Sheets that contain oxygen: energy above the bulk and mean nearest-neighbour distance

Each row gives energy above the bulk and mean nearest-neighbour distance for one of 18 sheets that contain oxygen. The values come from PET-OMat-S+D3(BJ) calculations in UPET.

| crystal | form | energy above the bulk (J/m²) | mean nearest-neighbour distance (Å) |
|---|---|---|---|
| NdIO | single layer | 0.32 | 2.7107 |
| InBrO | 2 layers | 0.21 | 2.3343 |
| V2O5 | 2 layers | 0.45 | 1.7212 |
| MgSn2O3 | single layer | 0.35 | 2.0663 |
| Sb2IBrO2 | 2 layers | 0.34 | 2.5838 |
| ZrHfO4 | single layer | 0.42 | 2.1048 |
| MnC2O6 | single layer | 0.10 | 1.3630 |
| SI2O6 | single layer | 0.24 | 1.7221 |
| NiO2 | single layer | 0.43 | 1.8705 |
| PtO2 | 2 layers | 0.49 | 2.0454 |
| AlOF | single layer | 0.36 | 1.8535 |
| Tl2O | 2 layers | 0.40 | 2.5556 |
| ZrHfTeO3 | single layer | 0.46 | 2.1723 |
| Nb2O5 | single layer | 0.54 | 1.8620 |
| MgMn2O8 | single layer | 0.19 | 1.6447 |
| Ta2Mo2O11 | single layer | 0.42 | 1.8104 |
| LaBiS2O | single layer | 0.65 | 2.5102 |
| Sn3PbO4 | single layer | 0.50 | 2.2296 |

In this table the mean nearest-neighbour distance and the energy above the bulk show no clear relation. The mean nearest-neighbour distance ranges from 1.3630 Å for MnC2O6 to 2.7107 Å for NdIO. The mean nearest-neighbour distance is 2.5556 Å for Tl2O and 2.5102 Å for LaBiS2O, almost equal. The energy above the bulk, however, is 0.40 J/m² and 0.65 J/m².